## Overview of mean nearest-neighbour distance and maximum atomic spin moment in films that contain sodium

The values of mean nearest-neighbour distance and maximum atomic spin moment shown here for 6 films that contain sodium come from r2SCAN calculations carried out in VASP.

```
crystal         crystal structure    film  mean nearest-neighbour distance (Å)  max. spin moment of an atom (μB)
Rb2NaCoF6(110)              Fm-3m   6.1 Å                                2.114                              3.22
NaCrS2(11-20)                R-3m   3.5 Å                                2.397                              3.07
NaMoF6(001)                 Fm-3m   4.2 Å                                1.928                              0.85
NaNiO2(100)                  C2/m  10.0 Å                                1.974                              0.85
NaCrSe2(11-20)               R-3m   3.7 Å                                2.539                              3.23
Na2CuF4(010)               P2_1/c   4.6 Å                                1.984                              0.73
```

The mean nearest-neighbour distance and the maximum atomic spin moment go roughly together in this table, in that a larger mean nearest-neighbour distance usually comes with a larger maximum atomic spin moment. This does not hold for Na2CuF4(010) and NaMoF6(001). The mean nearest-neighbour distance of Na2CuF4(010) is larger (1.984 Å against 1.928 Å), but its maximum atomic spin moment of 0.73 μB is smaller than the 0.85 μB of NaMoF6(001). The maximum atomic spin moment ranges from 0.73 μB for Na2CuF4(010) up to 3.23 μB for NaCrSe2(11-20).